Volume per atom and density of crystals of space group P6/mmm

The table lists volume per atom and density for 11 crystals of space group P6/mmm, calculated with PBE in VASP. Unlike the other columns, mean atomic mass needs no calculation beyond the formula.

```
crystal	volume per atom (Å³)	density (g/cm³)	mean atomic mass (u)
SiB3	8.62	2.91	15.1
HfB5C2	8.63	6.17	32.1
Si3Ge	16.12	4.04	39.2
Ga2F	16.59	5.29	52.8
Ga2PN	17.47	4.38	46.1
SrTi2O4	17.90	3.28	35.3
Sc2SbP3	19.86	4.25	50.8
Zr5C2	20.03	5.69	68.6
LaSc2F	30.01	3.43	62.0
CdCo2Se3	31.29	4.13	77.9
Cs3N	47.78	3.59	103.2
```

Where the volume per atom is larger, the mean atomic mass is usually higher too. SrTi2O4 does not fit this trend. Its volume per atom is larger than that of Ga2F (17.90 Å³ against 16.59 Å³), yet its mean atomic mass is lower (35.3 u against 52.8 u). The largest volume per atom belongs to Cs3N (47.78 Å³), the smallest to SiB3 (8.62 Å³). Volumes from PBE tend to be slightly larger than measured ones. Densities are therefore slightly too low.